### Band gap, electron affinity and ionisation energy of films with (001) faces

The table lists the band gap, electron affinity and ionisation energy of 14 films with (001) faces, calculated with HSE06@PBE in GPAW. All structures used here had previously been relaxed with PBE.

| crystal | crystal structure | film | band gap (eV) | electron affinity (eV) | ionisation energy (eV) |
|---|---|---|---|---|---|
| CaWO4(001) | I4_1/a | 5.8 Å | 6.11 | 2.669 | 8.78 |
| HfO2(001) | P2_1/c | 5.2 Å | 6.07 | 2.254 | 8.33 |
| ZnF2(001) | rutile | 7.9 Å | 5.87 | 3.812 | 9.68 |
| ZrO2(001) | P2_1/c | 8.0 Å | 5.84 | 2.523 | 8.36 |
| Na3HF2(001) | C2/m | 6.3 Å | 4.94 | 0.704 | 5.64 |
| MgS(001) | – | 10 Å, Mg at the surface | 3.96 | 2.310 | 6.27 |
| NaBiO2(001) | C2/c | 4.8 Å | 3.63 | 2.190 | 5.82 |
| SrSnO3(001) | Pnma | 5.8 Å | 3.50 | 3.075 | 6.58 |
| TaNO(001) | P2_1/c | 5.1 Å | 3.06 | 4.059 | 7.12 |
| Na3AsS4(001) | P-42_1c | 14.4 Å | 2.80 | 3.871 | 6.67 |
| GeSnO4(001) | P2_1/c | 7.7 Å | 2.80 | 5.827 | 8.63 |
| Ge(001) | P4_32_12 | 7.1 Å, H-capped | 2.04 | 3.462 | 5.51 |
| Si3Ge(001) | P2/m | 13.5 Å, H-capped | 1.33 | 3.449 | 4.78 |
| Si(001) | Cmcm | 12.8 Å, H-capped | 1.15 | 3.619 | 4.76 |

Of all crystals in the table, CaWO4(001) has the largest band gap, at 6.11 eV. Si(001) has the smallest, at 1.15 eV. For most crystals in the table, a higher ionisation energy corresponds to a larger band gap. One exception is GeSnO4(001). Its ionisation energy is higher than that of Na3HF2(001) (8.63 eV against 5.64 eV), but its band gap, 2.80 eV, is smaller than that of Na3HF2(001), 4.94 eV. The mean band gap is 2.06 eV for the 3 crystals that contain germanium and 4.27 eV for all other crystals in the table. CaWO4(001) and GeSnO4(001) have nearly the same ionisation energy (8.78 eV and 8.63 eV) but clearly different band gaps (6.11 eV and 2.80 eV).